# Films with (001) faces and their band gap, electron affinity and ionisation energy

Listed here are 9 films with (001) faces with their band gap, electron affinity and ionisation energy. The values come from calculations with r2SCAN+D3(BJ), run in VASP 6.6.1. The crystal structures had been relaxed with PBEsol before these calculations.

<table>
<tr><th>crystal</th><th>crystal structure</th><th>film</th><th>band gap (eV)</th><th>electron affinity (eV)</th><th>ionisation energy (eV)</th></tr>
<tr><td>RbCl(001)</td><td>rock salt</td><td>9.8 Å</td><td>5.6</td><td>0.78</td><td>6.3</td></tr>
<tr><td>SiO2(001)</td><td>P4_12_12</td><td>7.0 Å</td><td>4.1</td><td>4.34</td><td>8.4</td></tr>
<tr><td>Ba2SnO4(001)</td><td>I4/mmm</td><td>19.9 Å</td><td>3.1</td><td>0.83</td><td>3.9</td></tr>
<tr><td>MgZnO2(001)</td><td>–</td><td>12 Å, Zn at the surface</td><td>1.7</td><td>4.28</td><td>6.0</td></tr>
<tr><td>BaSeS3(001)</td><td>P2_1/m</td><td>6.8 Å</td><td>1.6</td><td>3.58</td><td>5.2</td></tr>
<tr><td>SiGeSn(001)</td><td>C2/m</td><td>16.0 Å, H-capped</td><td>0.8</td><td>3.90</td><td>4.7</td></tr>
<tr><td>Mg2ZnCdO4(001)</td><td>–</td><td>12 Å, Cd at the surface</td><td>0.8</td><td>3.65</td><td>4.4</td></tr>
<tr><td>ZnBi(001)</td><td>Pbca</td><td>8.3 Å</td><td>0.2</td><td>3.96</td><td>4.2</td></tr>
<tr><td>CaMgSi(001)</td><td>Pnma</td><td>16.5 Å</td><td>0.2</td><td>2.38</td><td>2.6</td></tr>
</table>

Between CaMgSi(001), at 2.6 eV, and SiO2(001), at 8.4 eV, lie all other ionisation energies of the table. In most cases, a crystal whose ionisation energy is higher also has a larger band gap. Compared with Ba2SnO4(001), SiGeSn(001) has a higher ionisation energy, 4.7 eV against 3.9 eV. Even so, its band gap of 0.8 eV is smaller than that of Ba2SnO4(001), 3.1 eV.